This data set holds 8 point defects in crystals that contain selenium with their defect formation energy, maximum shift of a host atom and outward shift of the neighbours, all calculated with PET-OMat-S using UPET.

\begin{tabular}{lrrrrr}
\hline
crystal & crystal structure & defect & defect formation energy (eV) & max. shift of a host atom (Å) & mean outward shift of neighbours (Å) \\
\hline
Ga2HgSe4 & I-4 & Se-on-Ga antisite (site 2 of 2), cell of 35 atoms & 3.09 & 0.326 & 0.2 \\
In2TeSe & R-3m & In vacancy, cell of 27 atoms & 0.33 & 0.193 & 0.1 \\
Cd3HgSe4 & R3m & Se-on-Hg antisite, cell of 32 atoms & 1.53 & 0.142 & 0.0 \\
PtSe2 & – & Pt-on-Se antisite, sheet, cell of 36 atoms & 1.56 & 0.032 & 0.0 \\
Zn6TeSe3S2 & Pm & S vacancy (site 2 of 2), cell of 23 atoms & 3.45 & 0.748 & 0.0 \\
ZnAl2Se4 & I-4 & Zn vacancy, cell of 34 atoms & 3.23 & 0.134 & -0.1 \\
Cd5Te3Se2 & Cm & Se-on-Te antisite (site 2 of 3), cell of 30 atoms & -0.29 & 0.138 & -0.1 \\
Zn2Cd2SeS3 & P3m1 & S vacancy (next to 4 Cd), cell of 31 atoms & 2.60 & 0.556 & -0.3 \\
\hline
\end{tabular}

Knowing the maximum shift of a host atom of a crystal here gave no clear indication of its outward shift of the neighbours. At the two ends of the range of outward shift of the neighbours stood the Se-on-Ga antisite in Ga2HgSe4 with 0.2 Å and the S vacancy in Zn2Cd2SeS3 with -0.3 Å. The mean outward shift of the neighbours was -0.1 Å for the 3 crystals that contain cadmium and 0.0 Å for the rest. Only neutral defects were considered, and each energy assumes that atoms were exchanged with the pure elements.